### A table of mean nearest-neighbour distance and density for crystals that contain indium

Using GFN1-xTB as implemented in tblite, we computed the mean nearest-neighbour distance and density of 17 crystals that contain indium, and the table shows them side by side. Unlike the other columns, the mean atomic mass comes straight from the formula rather than from the calculations.

| crystal | structure | mean nearest-neighbour distance (Å) | mean atomic mass (u) | density (g/cm³) |
|---|---|---|---|---|
| InAs | P4/mmm | 2.720 | 95 | 7.1 |
| In4SbAs3 | Pmm2 | 2.660 | 101 | 5.6 |
| In4SbAsP2 | Amm2 | 2.616 | 90 | 5.2 |
| In6SbAsP4 | Pm | 2.598 | 84 | 5.0 |
| In2AsP | Pm | 2.594 | 84 | 5.1 |
| In2AsP | Pmc2_1 | 2.592 | 84 | 5.1 |
| AlIn3SbP3 | Cm | 2.530 | 73 | 4.6 |
| AlInAs2 | P3m1 | 2.480 | 73 | 5.0 |
| AlInAs2 | R3m | 2.478 | 73 | 5.0 |
| Ga2InAs3 | C222_1 | 2.475 | 80 | 5.5 |
| In7As2P3N2 | Imm2 | 2.452 | 77 | 5.4 |
| In5AsP3N | P1 | 2.449 | 76 | 5.1 |
| AlInP2 | F-43m | 2.448 | 51 | 3.6 |
| Ga4InP5 | Imm2 | 2.438 | 55 | 4.0 |
| Al3InP4 | Cm | 2.424 | 40 | 2.9 |
| Al5InAs3P3 | P1 | 2.391 | 47 | 3.5 |
| Ga2InBAs4 | Pm | 2.285 | 71 | 5.5 |

Sorting the table by mean atomic mass reveals a broad trend: crystals with a higher mean atomic mass mostly have a higher density too. In6SbAsP4 and Ga2InBAs4 do not fit the pattern. The mean atomic mass of In6SbAsP4, 84 u, is higher than that of Ga2InBAs4, 71 u, but its density is lower: 5.0 g/cm³ versus 5.5 g/cm³. Each atom of In6SbAsP4 occupies 27.863 Å³, each atom of Ga2InBAs4 only 21.173 Å³. Since density equals mean atomic mass divided by volume per atom, this difference in volume is enough to make In6SbAsP4 the less dense crystal despite its heavier atoms. The 13 crystals that contain arsenic have a mean density of 5.2 g/cm³, against 3.8 g/cm³ for the rest. Across the table, densities run from 2.9 g/cm³ for Al3InP4 to 7.1 g/cm³ for InAs.